# Calculated values of band gap, volume per atom and density for crystals of space group R3

Using Quantum ESPRESSO, we computed the band gap, volume per atom and density of 12 crystals of space group R3 at the PBE level. The results are listed in the table.

```
crystal         band gap (eV)  volume per atom (Å³)  density (g/cm³)
AlGa6Sb7                0.000                 30.02             5.13
Sc2GaInSe6              0.305                 24.62             5.05
NaLiTaNbSe6             0.572                 23.76             5.43
NaLiTa2Se6              0.661                 23.67             6.07
KNaBi2O6                1.105                 16.62             5.75
Ba3Mg2CdB3O9F3          3.542                 14.45             4.41
YSc3O6                  4.309                 12.52             4.24
Ni3RuSi4                0.000                 11.87             6.81
LiTi2SbO6               2.324                 11.81             4.50
Mg2SiSnO6               3.385                 10.29             4.70
YAl2GaO6                4.146                 10.28             4.98
Li2NbPO6                3.166                  9.88             3.93
```

In general, the density decreases as the band gap increases, so that a larger band gap mostly goes with a lower density. For NaLiTa2Se6 and AlGa6Sb7 the trend is reversed: NaLiTa2Se6 has the larger band gap of the two (0.661 eV against 0.000 eV), while its density is higher (6.07 g/cm³ against 5.13 g/cm³). For the 7 crystals that contain oxygen, we obtain a mean density of 4.64 g/cm³, while the rest average 5.70 g/cm³. Of all entries, the density is highest for Ni3RuSi4, at 6.81 g/cm³, and lowest for Li2NbPO6, at 3.93 g/cm³.